### Calculated work function, mean nearest-neighbour distance and maximum atomic spin moment of films that contain nickel

The table below lists the work function, mean nearest-neighbour distance and maximum atomic spin moment of 7 films that contain nickel, calculated with PBE in VASP 6.6.1.

```
crystal	crystal structure	film	work function (eV)	mean nearest-neighbour distance (Å)	max. spin moment of an atom (μB)
AlNi2Ru2(001)	–	7 Å, Ni at the surface	4.88	2.527	0.63
Ni3Au(10-10)	–	9 Å, Au at the surface	5.22	2.471	0.67
Ni2Pd(101)	I4/mmm	10.3 Å	4.66	2.462	0.83
NiPd(10-10)	P-3m1	7.0 Å	5.04	2.490	0.83
Fe2Ni(110)	I4/mmm	3.5 Å	4.45	2.416	2.83
Fe3Co2Ni(110)	P4/mmm	4.1 Å	4.73	2.370	2.93
FeNi3Pt2(110)	–	12 Å, Fe at the surface	4.53	2.545	3.13
```

In most cases, the crystal with the larger work function has the smaller maximum atomic spin moment. An example that does not fit is Ni3Au(10-10), whose work function (5.22 eV) is larger than that of AlNi2Ru2(001) (4.88 eV), although its maximum atomic spin moment (0.67 μB) is larger than that of AlNi2Ru2(001) (0.63 μB). The mean maximum atomic spin moment is 2.96 μB among the 3 crystals that contain iron and 0.74 μB among all others. The maximum atomic spin moment ranges from 0.63 μB for AlNi2Ru2(001) to 3.13 μB for FeNi3Pt2(110).